Computed density and band gap for a set of crystals of space group P-42m

The 14 crystals of space group P-42m below are listed with their density and band gap, computed by PBE in VASP 6.6.1. Calculations of this kind do not show whether all of these crystals can be made. Some of them exist only on paper.

```
crystal,density (g/cm³),band gap (eV)
Li6WSiS8,1.9,0.00
KNaCu2Mo2N4,4.5,0.00
GeSnC14,4.9,1.78
SiGe5Sn2,5.0,0.00
Zn3Cd3P4,5.1,0.00
Zn2CdHgS4,5.1,0.88
Ga2NiTe4,5.7,0.00
Zn3Cd3As4,5.8,0.00
B4BiSbAs2,6.5,0.59
MgZn5Bi4,6.7,0.00
Cd3Hg3P4,7.0,0.00
Zr3HfO8,7.0,4.13
Hf2TiSnO8,8.2,3.17
ZrHf2NbO8,8.3,0.00
```

No clear relation between density and band gap appears in this table. Although Hf2TiSnO8 and ZrHf2NbO8 nearly agree in density, at 8.2 g/cm³ and 8.3 g/cm³, their values of band gap are distinct: 3.17 eV and 0.00 eV.